# Calculated values of mean nearest-neighbour distance, band gap and density across crystals of space group P-3m1

Using PBE+D2 as implemented in Quantum ESPRESSO, we computed the mean nearest-neighbour distance, band gap and density of 7 crystals of space group P-3m1. The table below summarizes these values. Unlike the other columns, the mean atomic mass comes from the formula rather than from the calculations.

```
crystal,mean nearest-neighbour distance (Å),band gap (eV),density (g/cm³),mean atomic mass (u)
Mg3Sb2,2.8826,0.20,4.1,63.29
MoTeSe,2.6086,0.39,7.3,100.84
Sc2Ge2Te5,2.8906,0.56,5.8,97.02
NiO2,1.8782,0.64,5.1,30.23
Sc2Ge2Se5,2.6994,0.74,5.1,70.00
Sc2Ge2S5,2.5818,0.87,3.6,43.94
CuI,2.6097,1.58,6.2,95.22
```

As a rule, though not without exceptions, a higher density goes along with a higher mean atomic mass in this set. Compare NiO2 with Mg3Sb2. The density is higher for NiO2 (5.1 g/cm³ against 4.1 g/cm³), but the mean atomic mass of NiO2 is lower (30.23 u against 63.29 u). In Mg3Sb2 the volume per atom is 25.855 Å³, while in NiO2 it is 9.776 Å³. This difference accounts for the lower density of Mg3Sb2, even though its atoms are heavier. The density grows steadily along Sc2Ge2S5 3.6 g/cm³, Sc2Ge2Se5 5.1 g/cm³, Sc2Ge2Te5 5.8 g/cm³, in which only one element changes, each time to the next member down its group.